Calculations with GLLB-SC in GPAW 26.7.0 gave the minimum direct gap and effective electron mass of 10 crystals of four elements, which are collected in the table. Structural relaxation had been carried out earlier with rev-vdW-DF2, not with the method of these calculations.

```
crystal	minimum direct gap (eV)	electron mass (mₑ)
Sn2BiSb3Te8 (Cm)	0.39	0.12
GeBi3SbSe7 (P3m1)	0.62	0.17
Ge3PbSe2S2 (Imm2)	0.71	0.34
WMo3Te3Se5 (P3m1)	0.76	0.70
YGe2SbTe5 (P3m1)	0.90	0.29
PdPtSe2S2 (Pc)	1.24	0.47
ScGe2SbS5 (P3m1)	1.33	0.75
WMoTe2Se2 (Cm)	1.36	0.52
MoSiH4N2 (Amm2)	2.99	1.80
PbHClO (Pnma)	5.71	0.93
```

The effective electron mass ranges from 0.12 mₑ for Sn2BiSb3Te8 to 1.80 mₑ for MoSiH4N2. As a tendency, the crystals whose effective electron mass is larger also show a larger minimum direct gap. An exception is found in WMo3Te3Se5 and PdPtSe2S2: the effective electron mass of WMo3Te3Se5 is larger (0.70 mₑ against 0.47 mₑ), but its minimum direct gap of 0.76 eV is smaller than the 1.24 eV of PdPtSe2S2. The mean effective electron mass is 1.01 mₑ among the 3 crystals that contain molybdenum and 0.44 mₑ among the remainder.